**Point defects in crystals that contain oxygen: outward shift of the neighbours and maximum shift of a host atom**

Using SevenNet with SevenNet-0+D3(BJ), we calculated the outward shift of the neighbours and maximum shift of a host atom of 17 point defects in crystals that contain oxygen. The table summarises these values.

| crystal | crystal structure | defect | mean outward shift of neighbours (Å) | max. shift of a host atom (Å) |
|---|---|---|---|---|
| HfSnO4 | Cmmm | Sn-on-Hf antisite, −0.75% biaxial strain in the (001) plane, cell of 24 atoms | 0.006 | 0.010 |
| Mg7ZnO8 | Cmmm | Zn-on-Mg antisite (site 4 of 4), cell of 64 atoms | 0.031 | 0.031 |
| ScInO3 | P6_3/mmc | O vacancy (3-fold site), cell of 29 atoms | 0.045 | 0.101 |
| Mg2TiO4 | spinel | Mg-on-Ti antisite, cell of 28 atoms | 0.114 | 0.114 |
| Li8CeO6 | R-3 | Li vacancy (3-fold site), cell of 29 atoms | 0.165 | 0.173 |
| La2CrAlO6 | R-3 | Al vacancy, cell of 39 atoms | 0.152 | 0.174 |
| MgMnO3 | R-3 | Mn vacancy, cell of 39 atoms | 0.171 | 0.254 |
| Sc3GaO6 | R-3 | Sc vacancy (site 2 of 2), cell of 39 atoms | 0.210 | 0.274 |
| ZrHfO4 | I4_1/a | Zr vacancy, cell of 23 atoms | 0.230 | 0.350 |
| Na3Cu5O4 | Cm | Cu-on-Na antisite (10-fold site), cell of 24 atoms | -0.324 | 0.357 |
| CaCl2O4 | – | Ca vacancy, sheet, cell of 27 atoms | 0.335 | 0.371 |
| GeSn3O8 | Pmmm | O vacancy (site 3 of 4), cell of 23 atoms | -0.060 | 0.454 |
| Ga4InCu3O8 | Pmm2 | O vacancy (site 2 of 4), cell of 31 atoms | -0.029 | 0.565 |
| Sc3Zn2InO8 | Cm | Sc vacancy (site 1 of 3), cell of 27 atoms | 0.201 | 0.597 |
| Nb2O5 | C2/c | Nb vacancy, cell of 27 atoms | 0.038 | 0.628 |
| MgZnAl2Ga2O8 | Imm2 | O vacancy (next to 2 Al, 1 Ga and 1 Mg), cell of 27 atoms | -0.071 | 0.658 |
| NbVO5 | Cm | O vacancy (next to 2 Nb and 1 V), cell of 27 atoms | -0.013 | 2.518 |

Among these crystals, the Ca vacancy in CaCl2O4 has the largest outward shift of the neighbours, at 0.335 Å, and the Cu-on-Na antisite in Na3Cu5O4 the smallest outward shift of the neighbours, at -0.324 Å. In this table, the outward shift of the neighbours and the maximum shift of a host atom show no clear relation to each other.